Computed surface energy relative to the bulk and H2, electron affinity, ionisation energy and minimum direct gap across films that contain germanium

This table gives the surface energy relative to the bulk and H2, electron affinity, ionisation energy and minimum direct gap of 8 films that contain germanium as calculated with PBEsol in the unnamed code.

```
crystal,crystal structure,film,surface energy against bulk and H2 (J/m²),electron affinity (eV),ionisation energy (eV),minimum direct gap (eV)
SiGe(110),zinc blende,"15.7 Å, H-capped",0.2,3.62,4.392,0.768
GeSn(11-20),P3m1,"6.5 Å, H-capped",0.3,3.82,4.633,1.000
SiGe2Sn(100),Pmn2_1,"8.2 Å, H-capped",0.3,3.47,4.532,1.061
Ge2SnC3(010),Imm2,"10.0 Å, H-capped",-0.3,2.44,4.278,1.843
SiGe3Sn2(11-20),P3m1,"4.2 Å, H-capped",0.3,3.23,4.922,1.915
Ge2Sn(11-20),P3m1,"4.2 Å, H-capped",0.3,3.33,4.887,1.915
Si2Ge3Sn(11-20),P3m1,"4.0 Å, H-capped",0.2,3.00,4.952,1.984
Ge3Sn(110),C2/m,"4.0 Å, H-capped",0.4,3.23,5.391,2.165
```

The minimum direct gap spans from 0.768 eV for SiGe(110) to 2.165 eV for Ge3Sn(110). Crystals with a larger minimum direct gap tend to have a higher ionisation energy as well. The tendency does not hold for Ge2SnC3(010) compared with GeSn(11-20). With 1.843 eV its minimum direct gap is larger than the 1.000 eV of GeSn(11-20), while its ionisation energy of 4.278 eV is lower than 4.633 eV.